Using VASP with LAK, the band gaps were calculated for 11 crystals of two elements, and the results are collected in the table below. Before these calculations, the crystal structures were relaxed with r2SCAN+D3(BJ), which is another method. The mean atomic mass does not come from the calculations, since it is fixed by the chemical formula.

```
crystal            band gap (eV)  mean atomic mass (u)
SiP (R-3m)                 0.977                 29.53
AlCl3 (R-3)                6.314                 33.33
AgF2 (Pbca)                0.000                 48.62
NbS2 (CdI2 type)           0.000                 52.34
MoS2 (R3m)                 1.046                 53.36
WS2 (P6_3/mmc)             1.185                 82.65
MoSe2 (P2_1/m)             0.000                 84.63
InBr3 (C2/m)               3.375                 88.63
HfSe2 (CdI2 type)          0.991                112.14
NbTe2 (CdI2 type)          0.000                116.04
MoTe2 (P2_1/m)             0.000                117.05
```

The mean atomic mass and the band gap do not seem to be related in any clear way for these crystals.